This table collects 7 point defects in crystals that contain silver together with their density of states near the Fermi level and defect formation energy. The values come from calculations with r2SCAN, run in VASP 6.6.1.

| crystal | crystal structure | defect | DOS within 0.4 eV of the Fermi level (states/eV per atom) | defect formation energy (eV) |
|---|---|---|---|---|
| SrAg2Si2 | I4/mmm | Si interstitial, cell of 26 atoms | 0.2 | 2.90 |
| ZnCuAgPt | Pmm2 | Zn vacancy, cell of 31 atoms | 0.3 | 1.18 |
| Ag3Au | I4/mmm | Ag vacancy (site 1 of 2), cell of 31 atoms | 0.3 | 0.79 |
| Ta2Cu3Ag | P3m1 | Ag-on-Ta antisite (next to 6 Cu and 6 Ta), cell of 24 atoms | 0.5 | 0.64 |
| AgSnBi | R-3m | Ag interstitial, cell of 25 atoms | 0.3 | 0.37 |
| YMgAg | P-62m | Mg-on-Ag antisite, cell of 27 atoms | 0.8 | 0.19 |
| In4CuAg | I422 | Ag-on-Cu antisite, cell of 24 atoms | 0.4 | -0.15 |

Crystals with a higher defect formation energy mostly have a lower density of states near the Fermi level. The Ag-on-Ta antisite in Ta2Cu3Ag and the Ag interstitial in AgSnBi go against this. With 0.64 eV, the Ag-on-Ta antisite in Ta2Cu3Ag has the higher defect formation energy (for the Ag interstitial in AgSnBi it is 0.37 eV), but the density of states near the Fermi level of the Ag-on-Ta antisite in Ta2Cu3Ag, 0.5 states/eV per atom, is higher than that of the Ag interstitial in AgSnBi, 0.3 states/eV per atom. Of all the crystals in the table, the Mg-on-Ag antisite in YMgAg has the highest density of states near the Fermi level, 0.8 states/eV per atom, and the Si interstitial in SrAg2Si2 has the lowest, 0.2 states/eV per atom. The defect energies are for neutral defects, with atoms exchanged with the pure elements.